Here are 9 crystals of four elements with their Young's modulus and Poisson's ratio. These values come from MACE-MPA-0 calculations run in MACE. The mean atomic mass column needs no calculation at all, since the formula fixes it.

```
crystal	Young's modulus (GPa)	Poisson's ratio	mean atomic mass (u)
K6TaNbSe16 (C2)	16	0.317	74
Ca6Ge2SO (C2/m)	54	0.302	43
Bi4TeSO4 (Cmmm)	57	0.391	106
Sr3Ru2Br2O5 (I4/mmm)	65	0.332	59
Al8As4P3N (R3m)	91	0.327	39
Y2HfTiO7 (C2/m)	99	0.354	47
Zr2InBiTe2 (P-4m2)	99	0.302	127
ZrHf2W3N6 (P3)	143	0.402	90
Zr2HfTaN4 (P-6m2)	380	0.271	75
```

Of all the entries, Zr2HfTaN4 has the lowest Poisson's ratio (0.271), while ZrHf2W3N6 has the highest (0.402). There is no clear trend linking mean atomic mass and Poisson's ratio among the entries here.